Below are outward shift of the neighbours and defect formation energy of 15 nitrogen vacancies. All values come from PBEsol calculations run in VASP 6.6.1.

| crystal | crystal structure | defect | mean outward shift of neighbours (Å) | defect formation energy (eV) |
|---|---|---|---|---|
| Al5AsP2N2 | R3m | N vacancy (site 1 of 2), cell of 29 atoms | 0.18 | 3.2 |
| Sc4AlN5 | C2/m | N vacancy (next to 1 Al and 5 Sc), cell of 29 atoms | 0.08 | 3.4 |
| HfTi2N3 | P-3m1 | N vacancy (next to 6 Ti), cell of 23 atoms | 0.08 | 3.0 |
| ScGaN2 | R-3m | N vacancy, cell of 27 atoms | 0.05 | 3.4 |
| Al5In3N8 | P3m1 | N vacancy (site 1 of 8), cell of 47 atoms | 0.04 | 4.2 |
| YSc3In2N6 | Amm2 | N vacancy (next to 1 In and 5 Sc), cell of 23 atoms | 0.04 | 3.2 |
| Sc5Al3N8 | P-6m2 | N vacancy (site 2 of 5), cell of 47 atoms | 0.04 | 4.0 |
| Sc2AlIn3N6 | Pm | N vacancy (next to 2 Al, 3 In and 1 Sc), cell of 23 atoms | 0.03 | 2.5 |
| AlN | zinc blende | N vacancy, cell of 31 atoms | 0.02 | 5.9 |
| Si3Ge3N8 | R-3m | N vacancy (next to 2 Ge and 2 Si), cell of 27 atoms | -0.02 | 3.3 |
| Si5GeN8 | Pm | N vacancy (site 6 of 8), cell of 27 atoms | -0.05 | 5.6 |
| Ga5InN6 | P3m1 | N vacancy (site 1 of 6), cell of 35 atoms | -0.07 | 3.1 |
| AlGa4PN4 | R3m | N vacancy (site 2 of 4), cell of 29 atoms | -0.09 | 3.5 |
| NbCr2MoN2 | P4mm | N vacancy (next to 1 Cr, 4 Mo and 1 Nb), cell of 23 atoms | -0.12 | 1.1 |
| Na2LiN3O6 | Imm2 | N vacancy (2-fold site), cell of 23 atoms | -0.46 | 1.5 |

In this set, the defect formation energy does not follow the outward shift of the neighbours in any clear way. The outward shift of the neighbours ranges from -0.46 Å for the N vacancy in Na2LiN3O6 to 0.18 Å for the N vacancy in Al5AsP2N2.